## Crystals of four elements: density, minimum direct gap and volume per atom

The density, minimum direct gap and volume per atom of 8 crystals of four elements are shown below. They were computed with VASP 6.6.1 at the TPSSh level. Unlike the other values, the mean atomic mass follows directly from the formula.

| crystal | structure | density (g/cm³) | minimum direct gap (eV) | mean atomic mass (u) | volume per atom (Å³) |
|---|---|---|---|---|---|
| YAlCO | P6_3mc | 4.47 | 2.848 | 36.0 | 13.4 |
| CaAlAsO | P6_3mc | 3.50 | 3.090 | 39.5 | 18.7 |
| YInCO | P6_3mc | 6.14 | 1.642 | 57.9 | 15.7 |
| BeCdSi2As4 | I-4 | 4.61 | 1.796 | 59.7 | 21.5 |
| AlCd2AgS4 | I-42m | 4.29 | 2.215 | 61.0 | 23.6 |
| CaInAsO | P6_3mc | 4.75 | 1.421 | 61.5 | 21.5 |
| AlCd2AgSe4 | I-42m | 5.17 | 1.607 | 84.4 | 27.1 |
| AlCd2AgTe4 | I-42m | 5.43 | 1.642 | 108.8 | 33.2 |

The table shows a tendency. The higher the mean atomic mass, the larger the volume per atom, in most cases. The tendency does not hold for YInCO and CaAlAsO. The mean atomic mass of YInCO is higher: 57.9 u against 39.5 u. But its volume per atom is smaller: 15.7 Å³ against 18.7 Å³.